Electron affinity, minimum direct gap and ionisation energy for films with (100) faces that contain oxygen

This table collects calculated electron affinity, minimum direct gap and ionisation energy for 9 films with (100) faces that contain oxygen, obtained with PBEsol as implemented in CP2K. All calculations use structures relaxed beforehand with PBE.

```
crystal         crystal structure    film  electron affinity (eV)  minimum direct gap (eV)  ionisation energy (eV)
Al2O3(100)                   C2/m  11.6 Å                   2.791                      4.3                    6.94
ScAlO3(100)                  C2/m  10.6 Å                   4.536                      3.6                    7.37
Sr2TiSnO6(100)               I4/m   8.5 Å                   3.966                      2.3                    6.28
ZrO2(100)                P4_2/nmc   7.2 Å                   2.496                      3.6                    6.06
NaTaO3(100)                  Cmcm   7.2 Å                   3.467                      4.0                    7.48
ZrHfO4(100)                  P2_1   5.1 Å                   4.000                      3.5                    7.43
TaVO5(100)                 Pmn2_1   9.4 Å                   5.150                      1.7                    6.72
SiO2(100)                I4_1/amd   5.3 Å                   3.205                      4.2                    7.19
InBiO3(100)                  Pnma  12.2 Å                   4.137                      1.8                    5.90
```

The electron affinity ranges from 2.496 eV for ZrO2(100) to 5.150 eV for TaVO5(100). In general, a larger electron affinity goes with a smaller minimum direct gap in this table, though not in every case. One case against the tendency: ScAlO3(100), with a larger electron affinity than Sr2TiSnO6(100) (4.536 eV against 3.966 eV), has a minimum direct gap of 3.6 eV, which is larger than the 2.3 eV of Sr2TiSnO6(100). Likewise, the pair of SiO2(100) and ZrO2(100) does not follow the pattern, since SiO2(100) has the larger electron affinity (3.205 eV against 2.496 eV) while its minimum direct gap (4.2 eV) is larger than that of ZrO2(100) (3.6 eV). With almost equal electron affinity, 3.966 eV for Sr2TiSnO6(100) and 4.000 eV for ZrHfO4(100), the two differ clearly in minimum direct gap: 2.3 eV against 3.5 eV.